We report the density and volume per atom of 16 crystals of the CdI2 type. The values were obtained from PBE calculations in VASP 6.6.1. The mean atomic mass in the table is not a result of the calculations. It follows directly from the chemical formula.

```
crystal  density (g/cm³)  volume per atom (Å³)  mean atomic mass (u)
LiHg2               10.1                  22.4                 136.0
Al2Ni                4.5                  13.9                  37.6
RuS2                 5.2                  17.5                  55.1
Tl2S                 7.5                  32.7                 146.9
Cs2Au                3.5                  72.2                 154.3
CrF2                 3.3                  15.3                  30.0
Ta2Sn               13.7                  19.4                 160.2
Na2Pd                3.7                  22.5                  50.8
CdSi2                4.6                  20.2                  56.2
BAs2                 5.9                  15.0                  53.6
La2Ir                7.4                  35.1                 156.7
LiBe2                1.5                   9.4                   8.3
GaSb2                6.7                  25.8                 104.4
TaHg2               15.7                  20.5                 194.0
PdTe2                7.9                  25.2                 120.5
Zn2S                 5.3                  17.1                  54.3
```

A higher density generally goes with a higher mean atomic mass, although not in every case. A departure from this pattern appears for BAs2 and Cs2Au. The density is higher for BAs2 (5.9 g/cm³) than for Cs2Au (3.5 g/cm³), yet the mean atomic mass is lower for BAs2 (53.6 u) than for Cs2Au (154.3 u). Although Cs2Au has heavier atoms than BAs2, its density is lower. The reason is the volume per atom, which is 72.2 Å³ for Cs2Au and 15.0 Å³ for BAs2. Density is mean atomic mass over this volume, so the larger volume outweighs the heavier atoms.